Formation energy, bulk modulus and shear modulus of crystals that contain platinum

Using UPET, the formation energy, bulk modulus and shear modulus were calculated at the PET-OMat-S level for 14 crystals that contain platinum, and the values are summarised in the following table. The mean atomic mass given in the table is derived from the composition alone and is not a result of the calculations.

\begin{tabular}{lrrrr}
\hline
crystal & formation energy (eV/atom) & bulk modulus (GPa) & shear modulus (GPa) & mean atomic mass (u) \\
\hline
CoNiPt2 (P3m1) & 0.0030 & 214.0 & 69.4 & 126.95 \\
Mn6NiPt5 (Pmmm) & -0.3141 & 138.3 & 62.7 & 113.64 \\
Ag2PtIr3 (P4mm) & 0.0709 & 192.5 & 84.6 & 164.58 \\
CoPtSi2 (Pmm2) & -0.4863 & 190.8 & 66.5 & 77.55 \\
Ti3PtSi3Ge (Pm) & -0.4679 & 123.8 & 49.9 & 61.95 \\
Zn3Ga2Pt3 (Pm) & -0.4526 & 122.4 & 27.9 & 115.10 \\
Co3PtSi2Sn2 (Pm) & -0.2188 & 134.2 & 53.0 & 83.18 \\
Pt4SiGe (I4\_1/amd) & -0.5474 & 184.8 & 53.4 & 146.84 \\
Fe2CoNi2Pt3 (Fmm2) & -0.0977 & 184.3 & 80.8 & 109.16 \\
Cu3AgPt (Cm) & -0.0192 & 144.3 & 34.7 & 98.72 \\
VPd3Pt2Si3 (Pm) & -0.5844 & 172.8 & 46.8 & 93.85 \\
YPt4B (P6/mmm) & -0.7932 & 181.8 & 64.8 & 146.67 \\
CoCuPt (P3m1) & 0.0136 & 185.9 & 80.0 & 105.85 \\
InPtSn (P-4m2) & -0.4847 & 89.5 & 25.1 & 142.87 \\
\hline
\end{tabular}

Broadly speaking, the bulk modulus follows the shear modulus: where one is higher, the other is usually higher. This tendency is not without exceptions. Fe2CoNi2Pt3 has a higher shear modulus than CoPtSi2 (80.8 GPa against 66.5 GPa), yet its bulk modulus is lower (184.3 GPa against 190.8 GPa). With shear moduli of 53.0 GPa and 53.4 GPa, Co3PtSi2Sn2 and Pt4SiGe are nearly matched, but the bulk modulus of Co3PtSi2Sn2 is 134.2 GPa and that of Pt4SiGe is 184.8 GPa.